Table of band gap and electron affinity for films with (010) faces

The table lists band gap and electron affinity for 7 films with (010) faces, calculated with revPBE in GPAW 26.7.0. Before the calculations, each structure was relaxed using PBEsol.

| crystal | crystal structure | film | band gap (eV) | electron affinity (eV) |
|---|---|---|---|---|
| Al3Ga2AsP4(010) | Cm | 5.8 Å | 0.428 | 4.92 |
| Sc2GaN3(010) | Immm | 6.7 Å | 0.980 | 2.97 |
| Al3SbAsP(010) | Cm | 8.2 Å | 1.088 | 4.02 |
| Si2GeN4(010) | P2_1/m | 7.4 Å | 1.127 | 4.57 |
| Ga5As3P2(010) | Cm | 7.9 Å | 1.152 | 3.81 |
| ZrHfO4(010) | Pmmn | 5.4 Å | 2.519 | 1.95 |
| Li2AgCl3(010) | Immm | 10.5 Å | 3.168 | 2.49 |

Of all entries, Al3Ga2AsP4(010) reaches the largest electron affinity (4.92 eV), while ZrHfO4(010) has the smallest (1.95 eV). Crystals with a larger band gap mostly have a smaller electron affinity. Compare Si2GeN4(010) with Sc2GaN3(010): band gap 1.127 eV and 0.980 eV, electron affinity 4.57 eV and 2.97 eV. Here the larger band gap comes with the larger electron affinity.